A look at minimum direct gap, electron affinity and ionisation energy in films that contain carbon

None of the values below were measured. The minimum direct gap, electron affinity and ionisation energy of these 9 films that contain carbon were calculated with LDA in Quantum ESPRESSO 7.5. Before these calculations, the crystal structures had been relaxed with PBE.

```
crystal        crystal structure                    film  minimum direct gap (eV)  electron affinity (eV)  ionisation energy (eV)
HfC(110)             zinc blende                   7.1 Å                     0.32                   3.370                     3.7
Si2GeC(11-20)               P3m1                   7.1 Å                     0.35                   4.590                     4.9
Al2CO(010)                  Ima2                   7.8 Å                     0.52                   3.938                     4.5
ZrSiC2(11-20)                R3m                   9.9 Å                     0.86                   3.188                     3.9
LiBC5(010)                     –  12 Å, C at the surface                     1.12                   5.245                     5.5
SiC(110)             zinc blende         9.3 Å, H-capped                     1.97                   3.288                     5.3
Si2CN4(100)                 Aea2                  13.8 Å                     3.67                   3.214                     6.9
BaCO3(11-20)                 R3m                   8.1 Å                     3.95                   1.519                     5.4
CO2(001)                P4_12_12                   4.2 Å                     5.22                   4.192                     9.3
```

By and large, the higher the ionisation energy, the larger the minimum direct gap. The tendency has exceptions, among them Si2GeC(11-20) and ZrSiC2(11-20). Although the ionisation energy of Si2GeC(11-20) is higher, at 4.9 eV against 3.9 eV, its minimum direct gap is smaller: 0.35 eV against 0.86 eV. CO2(001) tops the list for minimum direct gap with 5.22 eV, while HfC(110) comes last with 0.32 eV.